**Calculated minimum direct gaps of crystals of four elements**

Here we compare 15 crystals of four elements by their minimum direct gaps. The values are not measured but calculated, with PBE0 in VASP. The crystal structures had been relaxed beforehand with another method, PBE. Unlike the other columns, the mean atomic mass was not calculated but taken from the formula.

```json
[
  {"crystal": "K2CuBiBr6", "structure": "Fm-3m", "mean atomic mass (u)": 83, "minimum direct gap (eV)": 3.4},
  {"crystal": "CsSnPbCl5", "structure": "Fmmm", "mean atomic mass (u)": 80, "minimum direct gap (eV)": 4.8},
  {"crystal": "ScTaPb2O6", "structure": "Fm-3m", "mean atomic mass (u)": 74, "minimum direct gap (eV)": 4.8},
  {"crystal": "AlGaSbAs", "structure": "Pm", "mean atomic mass (u)": 73, "minimum direct gap (eV)": 1.3},
  {"crystal": "ZrTiPb2O6", "structure": "Pmm2", "mean atomic mass (u)": 65, "minimum direct gap (eV)": 4.4},
  {"crystal": "Ba2LaSbO6", "structure": "Fm-3m", "mean atomic mass (u)": 63, "minimum direct gap (eV)": 6.2},
  {"crystal": "ScAlBi2O6", "structure": "P4/mmm", "mean atomic mass (u)": 59, "minimum direct gap (eV)": 2.8},
  {"crystal": "NbVAg2O6", "structure": "R3", "mean atomic mass (u)": 46, "minimum direct gap (eV)": 3.7},
  {"crystal": "K2TaNbO6", "structure": "R3m", "mean atomic mass (u)": 45, "minimum direct gap (eV)": 4.3},
  {"crystal": "MgTi2PbO6", "structure": "I4mm", "mean atomic mass (u)": 42, "minimum direct gap (eV)": 5.2},
  {"crystal": "ZrHfTi2O8", "structure": "I-4", "mean atomic mass (u)": 41, "minimum direct gap (eV)": 5.7},
  {"crystal": "ScAlCu2O4", "structure": "P-3m1", "mean atomic mass (u)": 33, "minimum direct gap (eV)": 4.5},
  {"crystal": "K3Cr2AgO8", "structure": "P-3m1", "mean atomic mass (u)": 33, "minimum direct gap (eV)": 4.4},
  {"crystal": "AlInB2N4", "structure": "Pm", "mean atomic mass (u)": 27, "minimum direct gap (eV)": 2.7},
  {"crystal": "AlGaBN3", "structure": "P3m1", "mean atomic mass (u)": 25, "minimum direct gap (eV)": 5.3}
]
```

Looking down the column for minimum direct gap, we find the largest value for Ba2LaSbO6 (6.2 eV) and the smallest for AlGaSbAs (1.3 eV). Ordering the crystals by mean atomic mass does not bring any evident order to their minimum direct gap.

Averaged over the 5 crystals that contain aluminium, the minimum direct gap is 3.3 eV. Over the remaining crystals it is 4.7 eV. A similar mean atomic mass does not mean a similar minimum direct gap. For ScTaPb2O6 the values are 74 u and 4.8 eV, for AlGaSbAs they are 73 u and 1.3 eV.